Here are 10 crystals of space group P3m1 that contain arsenic together with their minimum direct gap, lattice parameter a and density. These values are calculated, not measured: the method is PBEsol, and the program is ABINIT. Unlike the other columns, the mean atomic mass was not calculated with the method above but worked out from the formula.

| crystal | minimum direct gap (eV) | a (Å) | mean atomic mass (u) | density (g/cm³) |
|---|---|---|---|---|
| AlGa2Sb2As | 0.18 | 4.220 | 80.8 | 5.04 |
| AlIn2As3 | 0.17 | 4.208 | 80.2 | 5.06 |
| CaInAs | 0.63 | 4.147 | 76.6 | 4.77 |
| GaInAsP | 0.25 | 4.057 | 72.6 | 5.02 |
| Ga6As5P | 0.57 | 3.979 | 68.7 | 5.13 |
| Al2GaAs3 | 1.06 | 4.011 | 58.1 | 4.23 |
| Al4Sb2AsP | 0.32 | 4.135 | 57.2 | 3.76 |
| Al4SbAs2P | 0.49 | 4.048 | 51.3 | 3.60 |
| B4Sb2AsP | 0.62 | 3.480 | 49.1 | 5.39 |
| Al3AsP2 | 2.35 | 3.919 | 36.3 | 2.83 |

In most rows, the lattice parameter a is larger when the mean atomic mass is higher. This is a tendency rather than a strict rule. A departure from this is found for Ga6As5P and Al4Sb2AsP. Although the mean atomic mass of Ga6As5P is higher (68.7 u versus 57.2 u), its lattice parameter a is smaller (3.979 Å versus 4.135 Å). Reading down the lattice parameter a column, AlGa2Sb2As has the largest value at 4.220 Å, and B4Sb2AsP has the smallest at 3.480 Å. Splitting the table helps here. The 6 crystals that contain phosphorus average 3.936 Å in lattice parameter a, while the rest average 4.146 Å.